Computed density of states near the Fermi level, density and volume per atom for a set of crystals of space group Im-3m

Calculations with PBEsol in ABINIT gave the density of states near the Fermi level, density and volume per atom of 8 crystals of space group Im-3m, which the table reports. The mean atomic mass is taken from the formula, not calculated.

| crystal | DOS within 0.2 eV of the Fermi level (states/eV per atom) | mean atomic mass (u) | density (g/cm³) | volume per atom (Å³) |
|---|---|---|---|---|
| TaW7 | 0.419 | 183.48 | 19.2 | 15.9 |
| Ta3W5 | 0.475 | 182.76 | 18.6 | 16.3 |
| Nb3W5 | 0.443 | 149.74 | 15.3 | 16.3 |
| Ta3Mo5 | 0.498 | 127.82 | 13.2 | 16.1 |
| V3Mo5 | 0.537 | 79.07 | 9.1 | 14.4 |
| V7Pt | 0.920 | 68.96 | 8.8 | 13.1 |
| MnGa4 | 0.445 | 66.77 | 6.6 | 16.8 |
| V7Rh | 1.195 | 57.44 | 7.4 | 12.9 |

The density of states near the Fermi level and the volume per atom tend to move in opposite directions: where the density of states near the Fermi level is higher, the volume per atom is mostly smaller. Ta3W5 and TaW7 depart from this tendency. The density of states near the Fermi level of Ta3W5 is higher (0.475 states/eV per atom against 0.419 states/eV per atom), but its volume per atom is larger (16.3 Å³ against 15.9 Å³). In the table, the volume per atom of MnGa4 (16.8 Å³) is the largest, and that of V7Rh (12.9 Å³) the smallest.